## Young's modulus and elastic constant C44 for a set of crystals of two elements

Listed: Young's modulus and elastic constant C44 of 12 crystals of two elements, computed with LDA in Quantum ESPRESSO.

| crystal | Young's modulus (GPa) | C44 (GPa) |
|---|---|---|
| BN (zinc blende) | 904 | 474.1 |
| CrN (rock salt) | 330 | 79.2 |
| MgO (rock salt) | 324 | 152.5 |
| TiFe (CsCl type) | 268 | 76.1 |
| CaO (rock salt) | 213 | 79.8 |
| MgS (rock salt) | 142 | 56.9 |
| BeSe (zinc blende) | 139 | 70.5 |
| MgSe (rock salt) | 116 | 45.5 |
| LiH (rock salt) | 105 | 51.5 |
| SnS (rock salt) | 91 | 20.4 |
| BaS (rock salt) | 70 | 18.3 |
| Rb2Te (antifluorite) | 15 | 5.6 |

A tendency is seen: as the elastic constant C44 rises, the Young's modulus mostly rises with it. Against this trend, the Young's modulus of MgO (324 GPa) is lower than that of CrN (330 GPa), even though the elastic constant C44 of MgO (152.5 GPa) is higher than that of CrN (79.2 GPa).